### Calculated band gap, formation energy and lattice parameter c for crystals of space group I4mm

Below are the band gap, formation energy and lattice parameter c of 7 crystals of space group I4mm. Every value was computed with PBE+D3(BJ) using GPAW.

| crystal | band gap (eV) | formation energy (eV/atom) | c (Å) |
|---|---|---|---|
| MgSn3O4 | 1.3 | −1.57 | 9.19 |
| InAuSn | 0.0 | −0.09 | 12.45 |
| Fe4Te3S | 0.0 | −0.15 | 12.18 |
| ZrGePb2O6 | 2.6 | −2.02 | 8.01 |
| InCuSn | 0.0 | 0.09 | 12.26 |
| MgSnO2 | 1.9 | −1.88 | 9.22 |
| CdSnO2 | 0.7 | −1.21 | 9.67 |

In this set, ZrGePb2O6 has the smallest lattice parameter c, at 8.01 Å, and InAuSn the largest lattice parameter c, at 12.45 Å. On the whole, crystals with a larger lattice parameter c also have a higher formation energy, though the trend is not strict. One exception is InAuSn against InCuSn: InAuSn has the larger lattice parameter c (12.45 Å against 12.26 Å), yet its formation energy is lower, at −0.09 eV/atom compared with 0.09 eV/atom. Taking only the 4 crystals that contain oxygen, the mean lattice parameter c is 9.02 Å. For the others it is 12.30 Å.